Listed below are 9 crystals of space group Pmmm that contain palladium with their lattice parameter b and lattice parameter a. All values were calculated with PBEsol in SIESTA 5.4.2.

| crystal | b (Å) | a (Å) |
|---|---|---|
| MnFeNiPd | 3.6907 | 3.59 |
| FeCoNiPd | 3.5900 | 3.56 |
| Ni3Pd | 3.4906 | 2.57 |
| TiPdSi2 | 3.9535 | 3.53 |
| CoPdPtRu | 3.7494 | 3.75 |
| CuPd3 | 3.8111 | 2.70 |
| NiAg2Pd | 3.8627 | 2.75 |
| Zn4Ni2PdPt | 3.2532 | 2.79 |
| Zn2NiPd | 3.2003 | 2.80 |

The largest lattice parameter a in the table is found for CoPdPtRu (3.75 Å), and the smallest for Ni3Pd (2.57 Å). When the crystals are compared by lattice parameter a and by lattice parameter b, no clear connection between the two is found.